For 8 crystals that contain scandium, the table gives the density of states near the Fermi level and formation energy as we calculate them with PBEsol, using VASP.

| crystal | DOS within 0.2 eV of the Fermi level (states/eV per atom) | formation energy (eV/atom) |
|---|---|---|
| Sc2Al (P6_3/mmc) | 1.3 | -0.353 |
| RbScRu2O6 (I-42m) | 0.6 | -1.607 |
| Sc2AlFeO6 (C2/m) | 0.3 | -2.541 |
| Lu2Sc2Si3 (P-6m2) | 0.8 | -0.339 |
| ScZnAu (Cmcm) | 0.4 | -0.640 |
| LiSc2Pt (Heusler) | 0.7 | -0.724 |
| ScCu2Pd (P4/mmm) | 0.8 | -0.341 |
| Sc6SiSnB (P-6) | 1.5 | -0.493 |

Crystals with a higher density of states near the Fermi level mostly have a higher formation energy as well. The tendency does not hold for Sc6SiSnB and Lu2Sc2Si3. Although Sc6SiSnB has the higher density of states near the Fermi level of the two, 1.5 states/eV per atom against 0.8 states/eV per atom, its formation energy of -0.493 eV/atom is lower than the -0.339 eV/atom of Lu2Sc2Si3. Sc2AlFeO6 gives the lowest formation energy we find in this table, -2.541 eV/atom, while Lu2Sc2Si3 gives the highest formation energy, -0.339 eV/atom.